We calculated the change in volume per atom and distance to the site's neighbours of 13 point defects in crystals that contain sulfur with PBE+D3(BJ), using VASP. The results are collected in the table.

| crystal | crystal structure | defect | change in volume (%) | mean distance to neighbours (Å) |
|---|---|---|---|---|
| Bi4Te3S3 | R3m | Se-doped, cell of 30 atoms | 0.6 | 3.046 |
| PtSnSeS3 | Pm | Ga-doped, cell of 24 atoms | −4.4 | 2.506 |
| NbW3S8 | Imm2 | 6.25% Cl | 0.3 | 2.480 |
| Hf2SeS3 | P3m1 | Sc-doped, −1.5% biaxial strain in the (0001) plane, cell of 24 atoms | −1.3 | 2.547 |
| SnS2 | CdI2 type | Ga-doped, cell of 27 atoms | −3.8 | 2.501 |
| W2Mo2TeS7 | P3m1 | Sb-doped, cell of 36 atoms | 2.5 | 2.602 |
| TaMoSe2S2 | P3m1 | Al-doped, cell of 24 atoms | 1.6 | 2.506 |
| HfSnSe3S | P3m1 | Br-doped, cell of 24 atoms | 2.7 | 2.884 |
| MoS2 | P6_3/mmc | Re-doped, cell of 24 atoms | −0.9 | 2.389 |
| ZrTiSe2S2 | P3m1 | Br-doped, −3% biaxial strain in the (0001) plane, cell of 24 atoms | 0.7 | 2.728 |
| W2SeS3 | Pmn2_1 | I-doped, cell of 24 atoms | 1.7 | 2.778 |
| BiSbS3 | Cm | Hf-doped, cell of 30 atoms | −1.6 | 2.443 |
| MoTeS | P6_3mc | W-doped, cell of 24 atoms | 0.1 | 2.567 |

Of the crystals in the table, Br-doped HfSnSe3S has the largest change in volume per atom (2.7 %) and Ga-doped PtSnSeS3 the smallest (−4.4 %). There is a tendency for the distance to the site's neighbours to be larger when the change in volume per atom is larger.

The tendency does not hold for Sb-doped W2Mo2TeS7 and Se-doped Bi4Te3S3. With 2.5 % against 0.6 %, Sb-doped W2Mo2TeS7 has the larger change in volume per atom, but with 2.602 Å against 3.046 Å, its distance to the site's neighbours is smaller. Another such case is Re-doped MoS2 compared with Ga-doped PtSnSeS3. The change in volume per atom of Re-doped MoS2, −0.9 %, is larger than the −4.4 % found for Ga-doped PtSnSeS3, yet the distance to the site's neighbours of Re-doped MoS2 (2.389 Å) is smaller than that of Ga-doped PtSnSeS3 (2.506 Å). The mean change in volume per atom is −1.8 % for the 3 crystals that contain tin and 0.4 % for all others.